Computed elastic constant C11 and mean nearest-neighbour distance for crystals of space group P4/mmm that contain carbon

Here we summarize r2SCAN calculations in the unnamed plane-wave code of the elastic constant C11 and mean nearest-neighbour distance for 7 crystals of space group P4/mmm that contain carbon.

```
crystal   C11 (GPa)  mean nearest-neighbour distance (Å)
Hf2SiC          305                                2.499
V2SiC           343                                2.264
TiAlC2          391                                2.147
Nb2SiC          363                                2.415
Ta3NbC4         612                                2.223
TaNbV2C4        603                                2.155
Ta2SiC          389                                2.404
```

In general, crystals with a larger mean nearest-neighbour distance have a lower elastic constant C11, although the relation is only approximate. One exception is Ta3NbC4, with a mean nearest-neighbour distance of 2.223 Å and an elastic constant C11 of 612 GPa, compared with TiAlC2, with a mean nearest-neighbour distance of 2.147 Å and an elastic constant C11 of 391 GPa. Its mean nearest-neighbour distance is larger, but its elastic constant C11 is higher.